For 10 crystals of space group Cm, the volume per atom and density were calculated with SevenNet-l3i5+D3(BJ) using SevenNet, and the table gives the results. The mean atomic mass column is derived from each formula rather than computed.

<table>
<tr><th>crystal</th><th>volume per atom (Å³)</th><th>mean atomic mass (u)</th><th>density (g/cm³)</th></tr>
<tr><td>KPH2SeO3</td><td>14.86</td><td>24.88</td><td>2.781</td></tr>
<tr><td>MgZnO2</td><td>12.02</td><td>30.42</td><td>4.201</td></tr>
<tr><td>MgZn2O3</td><td>12.07</td><td>33.84</td><td>4.658</td></tr>
<tr><td>Ta3SbN4O4</td><td>13.69</td><td>65.39</td><td>7.932</td></tr>
<tr><td>Ga3InAs4</td><td>24.30</td><td>77.96</td><td>5.327</td></tr>
<tr><td>GaIn5Se4S2</td><td>27.77</td><td>85.32</td><td>5.102</td></tr>
<tr><td>Mg4ZnCdTe6</td><td>32.56</td><td>86.72</td><td>4.422</td></tr>
<tr><td>GaIn3Te2Se2</td><td>31.44</td><td>103.42</td><td>5.463</td></tr>
<tr><td>Bi2Sb2Te2SeS3</td><td>26.63</td><td>109.18</td><td>6.809</td></tr>
<tr><td>Bi5SbTe9</td><td>33.20</td><td>154.34</td><td>7.719</td></tr>
</table>

At 33.20 Å³, the volume per atom of Bi5SbTe9 is the largest in the set, and at 12.02 Å³, that of MgZnO2 is the smallest. Where the volume per atom is larger, the mean atomic mass is usually higher too. Compare KPH2SeO3 with MgZn2O3: the volume per atom is 14.86 Å³ against 12.07 Å³, while the mean atomic mass is 24.88 u against 33.84 u, so KPH2SeO3 has the lower mean atomic mass despite the larger volume per atom. Mg4ZnCdTe6 is a further exception. Its volume per atom is larger than that of Bi2Sb2Te2SeS3 (32.56 Å³ against 26.63 Å³), yet its mean atomic mass is lower than that of Bi2Sb2Te2SeS3 (86.72 u against 109.18 u). With almost equal volumes per atom of 32.56 Å³ and 33.20 Å³, the crystals Mg4ZnCdTe6 and Bi5SbTe9 still differ in mean atomic mass, at 86.72 u and 154.34 u. The 4 crystals that contain oxygen have a mean volume per atom of 13.16 Å³, the others one of 29.32 Å³.